Computed volume per atom and density of states near the Fermi level for crystals of space group C2/m

For 7 crystals of space group C2/m, the volume per atom and density of states near the Fermi level were calculated with r2SCAN using GPAW 26.7.0, and the results are collected below.

| crystal | volume per atom (Å³) | DOS within 0.2 eV of the Fermi level (states/eV per atom) |
|---|---|---|
| InAg | 20.88 | 0.30 |
| ZrVC2 | 11.01 | 0.43 |
| Nb2Mo3 | 16.49 | 0.56 |
| InAu2 | 19.48 | 0.25 |
| PtRu2 | 14.18 | 0.92 |
| Al4CuRh | 14.11 | 0.28 |
| AlCu | 13.78 | 0.19 |

Values of volume per atom range from 11.01 Å³ for ZrVC2 to 20.88 Å³ for InAg. Within these crystals, the volume per atom gives little guide to the density of states near the Fermi level. The volume per atom of PtRu2 (14.18 Å³) is close to that of Al4CuRh (14.11 Å³), yet their density of states near the Fermi level values differ clearly (0.92 states/eV per atom and 0.28 states/eV per atom).